Below, 10 crystals that contain gallium are listed together with their volume per atom and elastic constant C44. All values were obtained from calculations with PET-OMat-S in UPET.

```
crystal      structure  volume per atom (Å³)  C44 (GPa)
GaCoCu2           P4mm                12.092       82.6
GaInN2            P3m1                13.904       66.3
GaRe3           I4/mmm                14.943       43.2
TaGaSi          P3_212                15.736       66.3
GaAuPd2       P4_2/mmc                15.882       56.4
SrGaCuP2         I-4m2                19.482       13.0
ThGa12           Fm-3m                23.074       23.4
ErYGaCd          F-43m                24.151       47.7
Ga2CdSiAs4       I-42m                24.356       42.0
Al2Ga3BiAs4        R3m                25.465       25.3
```

Values of elastic constant C44 extend from 13.0 GPa, calculated for SrGaCuP2, up to 82.6 GPa, calculated for GaCoCu2. As a rule, crystals whose volume per atom is larger have a lower elastic constant C44. One departure is seen for Ga2CdSiAs4, whose volume per atom of 24.356 Å³ is larger than the 19.482 Å³ of SrGaCuP2, while its elastic constant C44 of 42.0 GPa is higher than the 13.0 GPa of SrGaCuP2.